### Calculated defect formation energy, maximum shift of a host atom, density of states near the Fermi level and outward shift of the neighbours of point defects in crystals that contain nitrogen

In the table that follows, each of 7 point defects in crystals that contain nitrogen is listed with its defect formation energy, maximum shift of a host atom, density of states near the Fermi level and outward shift of the neighbours, as calculated in the unnamed plane-wave code with r2SCAN+D3(BJ)-ATM.

| crystal | crystal structure | defect | defect formation energy (eV) | max. shift of a host atom (Å) | DOS within 0.4 eV of the Fermi level (states/eV per atom) | mean outward shift of neighbours (Å) |
|---|---|---|---|---|---|---|
| NbVN2 | P-6 | Nb vacancy (site 1 of 3), cell of 35 atoms | 2.953 | 0.176 | 0.2 | 0.099 |
| NbN | NiAs type | Nb vacancy, cell of 35 atoms | -0.197 | 0.110 | 0.2 | 0.092 |
| Zr3InN2 | P6_3/mmc | N vacancy, cell of 35 atoms | 3.942 | 0.078 | 0.5 | 0.063 |
| In8As5N3 | I-4m2 | As vacancy (site 1 of 2), cell of 31 atoms | 1.529 | 0.498 | 0.2 | -0.121 |
| Ta2Nb3N5 | P-6m2 | N vacancy (site 1 of 3), cell of 39 atoms | 5.195 | 0.022 | 0.2 | 0.013 |
| Zr3CN | R-3 | C-on-N antisite, cell of 30 atoms | 2.119 | 0.028 | 0.6 | 0.017 |
| Ti5Ge3N | P6_3/mcm | Ti vacancy (8-fold site), cell of 35 atoms | 2.425 | 0.106 | 0.6 | -0.077 |

If we compare the outward shift of the neighbours with the density of states near the Fermi level, no clear pattern emerges from these crystals. The outward shift of the neighbours is largest for the Nb vacancy in NbVN2, at 0.099 Å, and smallest for the As vacancy in In8As5N3, at -0.121 Å. All defects considered here are neutral, and their energies are given for atoms exchanged with the pure elements.